Longitudinal speed of sound and bulk modulus for a set of crystals of three elements

For 20 crystals of three elements, the longitudinal speed of sound and bulk modulus were calculated with SevenNet-l3i5, using SevenNet. The values are given in the table below. It should be noted that the mean atomic mass is taken from the formula rather than from the calculations.

| crystal | structure | longitudinal speed of sound (km/s) | bulk modulus (GPa) | mean atomic mass (u) |
|---|---|---|---|---|
| K2CaF4 | I4/mmm | 5.167 | 36 | 27.75 |
| Ta2Nb4S15 | Cm | 3.871 | 37 | 57.83 |
| ZnHgSe2 | P3m1 | 3.246 | 47 | 105.98 |
| LuTeF | R-3m | 3.374 | 57 | 107.19 |
| LaAuPb | P6_3mc | 2.793 | 61 | 181.03 |
| ZrSi5Ge6 | Cm | 4.822 | 66 | 55.62 |
| KMgF3 | cubic perovskite | 6.412 | 66 | 24.08 |
| Zn3Sn2O5 | Imm2 | 3.863 | 73 | 51.36 |
| Fe2SnPb3 | Fmm2 | 3.047 | 81 | 142.00 |
| Sc6AsN5 | P31m | 6.423 | 110 | 34.56 |
| ZrZnO3 | R3c | 6.325 | 145 | 40.92 |
| W3SiGe5 | Fmm2 | 4.999 | 176 | 104.75 |
| Ti2RuMo | P4/mmm | 5.633 | 189 | 73.19 |
| TiMoC | P3m1 | 6.803 | 204 | 51.94 |
| Hf3TiO8 | Immm | 6.488 | 212 | 59.28 |
| TaNb4Mo5 | P4/mmm | 5.285 | 222 | 103.23 |
| Zr4NbN5 | R-3m | 7.457 | 253 | 52.78 |
| HfNbC2 | P-3m1 | 6.733 | 258 | 73.85 |
| HfTiN2 | P4/mmm | 6.769 | 273 | 63.59 |
| WMoN2 | P3m1 | 6.182 | 350 | 76.95 |

The highest longitudinal speed of sound in the table is found for Zr4NbN5 (7.457 km/s), the lowest for LaAuPb (2.793 km/s). A higher longitudinal speed of sound tends to go with a higher bulk modulus in this table.

An exception is found in K2CaF4 and Fe2SnPb3: K2CaF4 has the higher longitudinal speed of sound of the two (5.167 km/s against 3.047 km/s), yet its bulk modulus is lower than that of Fe2SnPb3 (36 GPa against 81 GPa). KMgF3 (longitudinal speed of sound 6.412 km/s, bulk modulus 66 GPa) and Hf3TiO8 (longitudinal speed of sound 6.488 km/s, bulk modulus 212 GPa) agree closely in the first property but not in the second. For the 4 crystals that contain nitrogen, the mean longitudinal speed of sound is 6.708 km/s. For the remaining crystals it is 4.929 km/s.